We calculated volume per atom and density for 12 crystals of space group P-3m1 with PBE in VASP, and the results are collected in the table below. Mean atomic mass is listed for reference only. It comes from the formula, not from the calculations.

\begin{tabular}{lrrr}
\hline
crystal & mean atomic mass (u) & volume per atom (Å³) & density (g/cm³) \\
\hline
Na6HF5 & 19.5 & 13.14 & 2.46 \\
Hf2SeS3 & 88.7 & 19.53 & 7.54 \\
Be3Bi2 & 89.0 & 19.15 & 7.72 \\
Si2P3 & 29.8 & 16.28 & 3.04 \\
LaNb2F3 & 63.6 & 19.72 & 5.36 \\
Cu5SnO2 & 58.6 & 14.14 & 6.88 \\
Al3Si2F & 26.0 & 16.77 & 2.58 \\
AlNi5 & 53.4 & 11.41 & 7.77 \\
BeCd3S4 & 59.3 & 18.83 & 5.23 \\
Ti5WC6 & 41.3 & 10.22 & 6.71 \\
Be2Cl3 & 24.9 & 17.28 & 2.39 \\
Ti4W & 75.1 & 16.96 & 7.35 \\
\hline
\end{tabular}

Sorting by mean atomic mass mostly sorts by density as well: crystals with a higher mean atomic mass generally show a higher density. Compare LaNb2F3 with AlNi5: LaNb2F3 has the higher mean atomic mass, 63.6 u against 53.4 u, and still its density is lower, 5.36 g/cm³ against 7.77 g/cm³. LaNb2F3 has the heavier atoms, but AlNi5 is still denser. The atoms of LaNb2F3 each take up 19.72 Å³, while those of AlNi5 take up 11.41 Å³. Crystals that contain fluorine (3 of them) average 3.47 g/cm³ in density, compared with 6.07 g/cm³ for the remainder.